Calculations with PBEsol in VASP give the maximum zone-centre phonon frequency without LO shift and volume per atom of the 10 crystals of space group Cmmm listed in the table below. One column stands apart: the mean atomic mass is fixed by the formula and is not a result of the calculations.

<table>
<tr><th>crystal</th><th>mean atomic mass (u)</th><th>max. phonon at Γ, no LO shift (cm⁻¹)</th><th>volume per atom (Å³)</th></tr>
<tr><td>BaSrO4</td><td>48.2</td><td>931</td><td>15.0</td></tr>
<tr><td>ZrHf3O8</td><td>62.9</td><td>696</td><td>10.6</td></tr>
<tr><td>Ca3ZnO4</td><td>31.2</td><td>513</td><td>12.6</td></tr>
<tr><td>Al4CuRu</td><td>45.4</td><td>426</td><td>13.9</td></tr>
<tr><td>NbWSi4</td><td>64.8</td><td>400</td><td>13.9</td></tr>
<tr><td>Al3Pd5</td><td>76.6</td><td>362</td><td>14.1</td></tr>
<tr><td>TlPI4</td><td>123.8</td><td>256</td><td>38.5</td></tr>
<tr><td>NiIr</td><td>125.5</td><td>254</td><td>12.8</td></tr>
<tr><td>TlAsI4</td><td>131.2</td><td>178</td><td>40.5</td></tr>
<tr><td>TlSbI4</td><td>139.0</td><td>148</td><td>44.4</td></tr>
</table>

The maximum zone-centre phonon frequency without LO shift spans a range from 148 cm⁻¹ for TlSbI4 up to 931 cm⁻¹ for BaSrO4. Crystals with a higher maximum zone-centre phonon frequency without LO shift tend to have a lower mean atomic mass, though the rule is not without exceptions. One departure from the rule is found in BaSrO4, whose maximum zone-centre phonon frequency without LO shift of 931 cm⁻¹ is higher than the 513 cm⁻¹ of Ca3ZnO4, while its mean atomic mass of 48.2 u is higher than the 31.2 u of Ca3ZnO4. The comparison of ZrHf3O8 with Al4CuRu likewise runs against the trend. The maximum zone-centre phonon frequency without LO shift of ZrHf3O8 is higher (696 cm⁻¹ versus 426 cm⁻¹), but its mean atomic mass of 62.9 u is higher than the 45.4 u of Al4CuRu.